### Crystals of space group P3m1 that contain arsenic: calculated density and mean nearest-neighbour distance

Calculated values of the density and mean nearest-neighbour distance are reported for 18 crystals of space group P3m1 that contain arsenic. VASP 6.6.1 was used throughout, with rev-vdW-DF2 as the method. The mean atomic mass is included for reference and is derived from the chemical formula rather than from the calculations.

\begin{tabular}{lrrr}
\hline
crystal & mean atomic mass (u) & density (g/cm³) & mean nearest-neighbour distance (Å) \\
\hline
Al3B2AsN6 & 21.79 & 3.80 & 1.74 \\
ScGe2AsO5 & 38.35 & 4.36 & 2.00 \\
Al4In2AsN5 & 40.21 & 4.77 & 2.00 \\
Al2In2AsN3 & 50.07 & 5.20 & 2.10 \\
Ga8As3N5 & 53.29 & 4.93 & 2.14 \\
CdSiAsF & 58.60 & 4.75 & 2.36 \\
CdSiAsCl & 62.72 & 4.07 & 2.53 \\
SiAs2Se5C & 64.98 & 5.37 & 2.54 \\
CdSiAsBr & 73.83 & 4.44 & 2.60 \\
Ge2SbAsSe5 & 81.87 & 5.68 & 2.77 \\
CdSiAsI & 85.58 & 4.53 & 2.64 \\
Pb3As4P2Cl4 & 86.54 & 5.37 & 2.41 \\
Ge2SbAsTe5 & 108.88 & 6.27 & 2.96 \\
AlSb2AsTe5 & 109.27 & 6.14 & 2.97 \\
Ge2BiAsTe5 & 118.57 & 6.70 & 2.97 \\
BaInAuAs2 & 119.79 & 7.10 & 2.80 \\
HgSbAs & 132.42 & 8.27 & 2.87 \\
Pb2SbAsTe5 & 138.79 & 7.19 & 3.09 \\
\hline
\end{tabular}

Among the crystals considered, HgSbAs has the highest density, at 8.27 g/cm³, while the lowest density, 3.80 g/cm³, is obtained for Al3B2AsN6. Crystals with a higher mean atomic mass tend to have a higher density as well.

Contrary to this tendency, CdSiAsBr has a higher mean atomic mass than Al2In2AsN3 (73.83 u against 50.07 u), while its density is lower (4.44 g/cm³ against 5.20 g/cm³). The lower density of CdSiAsBr compared with Al2In2AsN3 arises entirely from the larger volume per atom of CdSiAsBr, 27.64 Å³ against 16.00 Å³. The heavier atoms of CdSiAsBr are outweighed by this difference in volume, as the density equals the mean atomic mass over the volume per atom. The series CdSiAsF 4.75 g/cm³, CdSiAsCl 4.07 g/cm³, CdSiAsBr 4.44 g/cm³, CdSiAsI 4.53 g/cm³ differs by a single element taken from successive rows of one group, and the density does not change in a single direction.